Results: minimum optical phonon frequency and elastic constant C44 for crystals that contain selenium

Below are the minimum optical phonon frequency and elastic constant C44 for 12 crystals that contain selenium. All values are my own calculations, done with PBEsol in Quantum ESPRESSO.

```json
[
  {"crystal": "Ge2SeS", "structure": "R-3m", "min. optical phonon at Γ (cm⁻¹)": -84.34, "C44 (GPa)": 72.99},
  {"crystal": "Hg2SeS", "structure": "P-4m2", "min. optical phonon at Γ (cm⁻¹)": 19.58, "C44 (GPa)": 20.37},
  {"crystal": "Zn3HgSe4", "structure": "P-4m2", "min. optical phonon at Γ (cm⁻¹)": 25.94, "C44 (GPa)": 32.92},
  {"crystal": "GaHgSbSe", "structure": "R3m", "min. optical phonon at Γ (cm⁻¹)": 27.64, "C44 (GPa)": 20.52},
  {"crystal": "Mg2GaAgSe4", "structure": "I-42m", "min. optical phonon at Γ (cm⁻¹)": 42.28, "C44 (GPa)": 21.79},
  {"crystal": "ZnSe", "structure": "wurtzite", "min. optical phonon at Γ (cm⁻¹)": 51.13, "C44 (GPa)": 23.30},
  {"crystal": "MgZnSeS", "structure": "R3m", "min. optical phonon at Γ (cm⁻¹)": 55.75, "C44 (GPa)": 17.47},
  {"crystal": "Al3CuP2Se2", "structure": "P-4m2", "min. optical phonon at Γ (cm⁻¹)": 59.45, "C44 (GPa)": 45.73},
  {"crystal": "Zn5Te4Se", "structure": "I-4", "min. optical phonon at Γ (cm⁻¹)": 62.74, "C44 (GPa)": 33.42},
  {"crystal": "PdSe", "structure": "P4_2/mmc", "min. optical phonon at Γ (cm⁻¹)": 87.86, "C44 (GPa)": 7.05},
  {"crystal": "CaSeO4", "structure": "I4_1/a", "min. optical phonon at Γ (cm⁻¹)": 143.36, "C44 (GPa)": 38.69},
  {"crystal": "VSe", "structure": "WC type", "min. optical phonon at Γ (cm⁻¹)": 304.56, "C44 (GPa)": 120.78}
]
```

In this set, knowing the elastic constant C44 of a crystal tells me little about its minimum optical phonon frequency. VSe has the highest elastic constant C44 in the table, 120.78 GPa, and PdSe has the lowest elastic constant C44, 7.05 GPa. Where the table shows a phonon frequency below zero, the frequency is in fact imaginary, so the structure would not stay in this form. These calculations do not tell me whether all of these crystals can be made. Some of them exist only on paper.